**Table of band gaps for crystals that contain bismuth**

The band gaps in this table come from HSE06@PBE calculations in GPAW and cover 9 crystals that contain bismuth. The crystal structures were relaxed with PBE+D3(BJ) before these calculations. Mean atomic masses are not from the calculations but from the formulas.

```
crystal            mean atomic mass (u)  band gap (eV)
Bi2Se3 (Pnma)                     131.0            1.4
Bi2Te3 (Pnma)                     160.2            0.7
NaBiO2 (P4mm)                      66.0            2.0
Bi2S3 (Pnma)                      102.8            1.8
CdBiBrO2 (P2_1/m)                  86.7            3.5
InBiSe3 (C2/m)                    112.1            0.8
GaBiCS (R3m)                       80.7            1.9
BiClO (Pnma)                       86.8            4.0
AuBiF4 (Cmmm)                      80.3            2.0
```

Band gap ranges from 0.7 eV for Bi2Te3 up to 4.0 eV for BiClO. Where the mean atomic mass is higher, the band gap is usually smaller.

BiClO does not fit the trend. Compared with NaBiO2, its mean atomic mass is higher (86.8 u against 66.0 u), while its band gap is larger (4.0 eV against 2.0 eV). Bi2S3 1.8 eV, Bi2Se3 1.4 eV, Bi2Te3 0.7 eV: replacing one element by heavier members of its group lowers the band gap at every step.